For 8 crystals of the Cu3Au type we calculated Drude plasma energy, elastic constant C11, elastic constant C12 and lattice parameter a with PBE, using Quantum ESPRESSO, and collected the results in the table.

```
crystal	Drude plasma energy (eV)	C11 (GPa)	C12 (GPa)	a (Å)
Li3Cu	6.0	35	23.18	3.927
La3Sn	4.0	66	32.03	5.048
ScAl3	5.7	175	41.69	4.104
Zr3Al	3.6	148	75.57	4.379
Cu3Pd	6.9	186	127.79	3.715
Pt3Sn	2.2	265	165.79	4.060
AgMo3	6.6	273	196.19	3.995
ZrIr3	6.1	405	201.85	3.977
```

ZrIr3 tops the table in elastic constant C12 with 201.85 GPa, while Li3Cu comes last with 23.18 GPa. There is a tendency for the elastic constant C12 to be higher in crystals whose elastic constant C11 is higher. The tendency does not hold for ScAl3 and Zr3Al. The elastic constant C11 of ScAl3 is higher, at 175 GPa against 148 GPa, but its elastic constant C12 is lower: 41.69 GPa against 75.57 GPa.